# Values of band gaps for crystals that contain magnesium

Below are 10 crystals that contain magnesium. Their band gaps come from calculations with PBEsol+D3(BJ), run in GPAW. The crystal structures were relaxed beforehand with r2SCAN, a different method from the one used for these values. The mean atomic mass follows from the formula alone. No calculation of the crystal is needed for it.

```
crystal        structure  mean atomic mass (u)  band gap (eV)
NaMgF3              Pnma                    21           7.06
Mg2Zn2SiSnO8        Imm2                    32           1.92
Mg3Zn2CdO6          P3m1                    34           0.88
MgZnGa4O8          F-43m                    35           2.87
MgSb2O6          P-42_1m                    40           0.32
MgBeSe2             P3m1                    48           2.48
Mg3SbAs             Cmme                    54           0.00
Mg4Te2SeS          P-42m                    58           1.69
MgSnSeC       I2_12_12_1                    58           0.25
MgGaAu2         P6_3/mmc                   122           0.00
```

Compare the columns for band gap and mean atomic mass. Where the band gap is larger, the mean atomic mass is mostly lower. MgBeSe2 and Mg3Zn2CdO6 go against this tendency. MgBeSe2 has the larger band gap of the two (2.48 eV and 0.88 eV), but its mean atomic mass of 48 u is higher than that of Mg3Zn2CdO6, which is 34 u. We should keep one limit in mind. These calculations cannot tell us whether every crystal here can actually be made, and some exist only on paper.